Calculations with PBE in GPAW provide the mean nearest-neighbour distance, formation energy, density and maximum atomic spin moment of the 12 crystals of space group F-43m compiled below. It should be kept in mind that such calculations do not show whether every crystal listed can be made. Some have so far been described only on paper.

| crystal | mean nearest-neighbour distance (Å) | formation energy (eV/atom) | density (g/cm³) | max. spin moment of an atom (μB) |
|---|---|---|---|---|
| MnAlPtSn | 2.83 | -0.02 | 9.44 | 3.50 |
| MnInAgPd | 2.82 | -0.12 | 9.26 | 3.82 |
| MnAlCoSn | 2.70 | 0.17 | 7.09 | 3.13 |
| TiCoPtMo | 2.64 | -0.23 | 11.60 | 0.46 |
| CoNi2Pd | 2.52 | 0.15 | 9.51 | 2.00 |
| TiTaNi4 | 2.52 | -0.30 | 10.05 | 0.19 |
| GaMo4Se8 | 2.47 | -0.60 | 6.62 | 0.20 |
| V4GaS8 | 2.31 | -0.93 | 3.80 | 1.17 |
| LiMn4CuS8 | 2.31 | -0.66 | 3.87 | 2.46 |
| CaTaFePbO6 | 2.16 | -2.09 | 7.48 | 4.00 |
| TaRuGePbO6 | 2.16 | -1.43 | 8.58 | 0.78 |
| MgV4O8 | 1.96 | -2.31 | 4.15 | 1.30 |

Across the table, formation energy and mean nearest-neighbour distance tend to increase together: crystals with a higher formation energy mostly have a larger mean nearest-neighbour distance. MnAlCoSn and MnAlPtSn run counter to this trend. The formation energy is 0.17 eV/atom for MnAlCoSn and -0.02 eV/atom for MnAlPtSn, whereas the mean nearest-neighbour distance is 2.70 Å and 2.83 Å, so that the mean nearest-neighbour distance of MnAlCoSn is smaller despite its higher formation energy. Averaged over the 3 crystals that contain oxygen, the formation energy is -1.94 eV/atom. For the remaining crystals, the mean is -0.28 eV/atom. The formation energy ranges from -2.31 eV/atom for MgV4O8 to 0.17 eV/atom for MnAlCoSn.